**Computed elastic constant C11, Young's modulus, minimum direct gap and density for crystals that contain sulfur**

Here you'll find 14 crystals that contain sulfur. For each, the elastic constant C11, Young's modulus, minimum direct gap and density were calculated with optB88-vdW in CP2K 2026.2.

| crystal | structure | C11 (GPa) | Young's modulus (GPa) | minimum direct gap (eV) | density (g/cm³) |
|---|---|---|---|---|---|
| CsBiS2 | R-3m | 69 | 56.70 | 1.5 | 5.388 |
| InS | R3m | 73 | 41.81 | 0.5 | 4.494 |
| GeSb2Te2S2 | R3m | 78 | 49.78 | 0.6 | 5.374 |
| Zn3HgSeS3 | P3m1 | 89 | 60.74 | 0.6 | 5.211 |
| ZnS | zinc blende | 96 | 80.50 | 1.9 | 3.985 |
| SnS2 | CdI2 type | 117 | 55.68 | 1.1 | 4.306 |
| HfSnS4 | P-3m1 | 136 | 61.05 | 1.7 | 5.131 |
| HfS2 | P6_3mc | 145 | 59.50 | 1.9 | 5.955 |
| Hf3SeS5 | R3 | 148 | 68.01 | 1.6 | 6.352 |
| LiAlS2 | R-3m | 166 | 116.26 | 3.1 | 2.537 |
| SiSeS | P3m1 | 167 | 68.73 | 1.5 | 3.782 |
| WTeS | P6_3mc | 177 | 84.04 | 1.4 | 8.570 |
| WMoSe2S2 | P3m1 | 202 | 87.25 | 1.3 | 7.034 |
| Mo2SeS3 | P3m1 | 207 | 89.29 | 1.2 | 5.357 |

Among these, LiAlS2 has the highest Young's modulus (116.26 GPa) and InS has the lowest Young's modulus (41.81 GPa). There is a general tendency here: the Young's modulus is mostly higher where the elastic constant C11 is higher. Not every pair fits. The elastic constant C11 of HfS2 is higher than that of ZnS (145 GPa against 96 GPa), and still the Young's modulus of HfS2 is lower (59.50 GPa against 80.50 GPa). The same happens with GeSb2Te2S2 and CsBiS2: GeSb2Te2S2 has the higher elastic constant C11, 78 GPa versus 69 GPa, while its Young's modulus is lower, 49.78 GPa versus 56.70 GPa. Although the elastic constant C11 of LiAlS2 (166 GPa) is close to that of SiSeS (167 GPa), the Young's modulus is quite different: 116.26 GPa for LiAlS2 and 68.73 GPa for SiSeS.